## Values of band gap, electron affinity and ionisation energy for films that contain phosphorus

We calculated the band gap, electron affinity and ionisation energy of 11 films that contain phosphorus with optB88-vdW, using CP2K, and collected the results in this table. The crystal structures were relaxed with PBEsol before these calculations.

```
crystal            crystal structure    film  band gap (eV)  electron affinity (eV)  ionisation energy (eV)
Mg3P2(10-11)                   P-3m1  12.5 Å          1.398                    4.51                   5.911
Al2InP3(100)                   I-4m2   7.9 Å          1.357                    4.45                   5.805
AlTlAsP(11-20)                  P3m1   8.2 Å          1.181                    4.36                   5.542
Na4HgP2(11-20)                  R-3m  12.4 Å          0.499                    3.27                   3.765
Al2GaP3(11-20)                  P3m1   7.7 Å          1.429                    4.38                   5.807
Ga5As4P(11-20)                   R3m   7.9 Å          1.018                    4.14                   5.159
BaZn2P2(101)                  I4/mmm  11.4 Å          0.485                    4.36                   4.844
Sr2ZnAsP(100)                 Cmc2_1   4.2 Å          0.246                    2.80                   3.050
Ga2PN(11-20)                     R3m   7.0 Å          0.977                    4.55                   5.523
In5SbP4(100)                   I-4m2   8.5 Å          0.686                    4.14                   4.824
AlGa4As3P2(11-20)                R3m   3.9 Å          1.718                    3.85                   5.563
```

There is a general tendency here: the band gap is mostly larger where the ionisation energy is higher. Not every pair fits. The ionisation energy of Mg3P2(10-11) is higher than that of AlGa4As3P2(11-20) (5.911 eV against 5.563 eV), and still the band gap of Mg3P2(10-11) is smaller (1.398 eV against 1.718 eV). At 1.718 eV, the band gap of AlGa4As3P2(11-20) is the largest band gap here. The smallest band gap is that of Sr2ZnAsP(100), at 0.246 eV.